**Elastic constant C44, bulk modulus and formation energy across crystals that contain titanium**

The table below lists the elastic constant C44, bulk modulus and formation energy of 18 crystals that contain titanium, calculated with SevenNet-0 in SevenNet 0.13.0.

```
crystal      structure  C44 (GPa)  bulk modulus (GPa)  formation energy (eV/atom)
K2TiF6           P-3m1          4               26.60                      -3.250
TiGaInAs3         P3m1         12               46.46                      -0.301
Sr2TiN2Cl2      I4/mmm         22               50.95                      -1.739
CaTiBePb2       P4/nmm         15               57.45                       0.003
TiAl12            Im-3         23               77.39                      -0.135
Ti4TeSe3         P-6m2         72               86.25                      -0.982
TiZn3       Cu3Au type         22              104.79                      -0.230
TiNi2Sb       P6_3/mmc         18              144.27                      -0.448
Ti4Ga2CN         P-3m1         60              149.96                      -1.053
MgTiO3             R3c         54              151.32                      -2.975
TiCo2RuSi4        R-3m         54              180.46                      -0.568
HfTiAsC         P4/mmm         55              191.77                      -0.399
Ti2Si3C5          P3m1         31              210.94                      -0.262
TiTaNb2Co8        P3m1         34              212.27                      -0.238
TiAlCoIr          P4mm         72              212.62                      -0.771
TiNbRuMo         F-43m         26              214.38                      -0.427
ZrTiCrN3          I4mm         63              262.58                      -1.247
Ti2VCN2          P-3m1        106              284.26                      -1.249
```

In this set, a higher elastic constant C44 generally comes with a higher bulk modulus, although the relation is not strict. Ti4TeSe3 goes against the trend when set beside TiNbRuMo. Its elastic constant C44 is higher, 72 GPa against 26 GPa, while its bulk modulus is lower, 86.25 GPa against 214.38 GPa.

Some of the crystals considered here exist only on paper, and calculations like these do not show which of them can be made.